**Computed maximum zone-centre phonon frequency without LO shift and minimum optical phonon frequency in crystals of space group P-3m1**

This table gives calculated values of the maximum zone-centre phonon frequency without LO shift and minimum optical phonon frequency for 13 crystals of space group P-3m1. The calculations used rigid-ion Morse as implemented in LAMMPS.

| crystal | max. phonon at Γ, no LO shift (cm⁻¹) | min. optical phonon at Γ (cm⁻¹) |
|---|---|---|
| CoNi5O6 | 716.8 | 87 |
| Gd2O3 | 496.2 | 89 |
| Li2MgSiO4 | 1453.3 | -314 |
| Zr2GeO6 | 756.5 | -161 |
| Ba3Zr2SnO9 | 896.8 | 104 |
| BaSr2Ti3O9 | 787.7 | 123 |
| Mg2ZnO3 | 713.3 | 157 |
| Ca2MgO3 | 625.6 | 159 |
| Li2MnO2 | 629.7 | 214 |
| BaSr2O3 | 453.8 | 89 |
| Ba2CaSn3O9 | 831.3 | -54 |
| TiSiO4 | 1112.8 | -174 |
| MgCu2SiO4 | 1089.5 | -179 |

The highest minimum optical phonon frequency in the table belongs to Li2MnO2 (214 cm⁻¹), the lowest to Li2MgSiO4 (-314 cm⁻¹). On the whole, the crystals whose maximum zone-centre phonon frequency without LO shift is higher are those whose minimum optical phonon frequency is lower. The trend does not hold everywhere. Compared with BaSr2O3, Mg2ZnO3 has a higher maximum zone-centre phonon frequency without LO shift (713.3 cm⁻¹ against 453.8 cm⁻¹), but its minimum optical phonon frequency is higher (157 cm⁻¹ against 89 cm⁻¹). The 3 crystals that contain silicon have a mean minimum optical phonon frequency of -222 cm⁻¹, compared with 81 cm⁻¹ for the others.

Imaginary phonon frequencies appear in the table as negative values. Wherever they occur, the structure in its present form is not stable.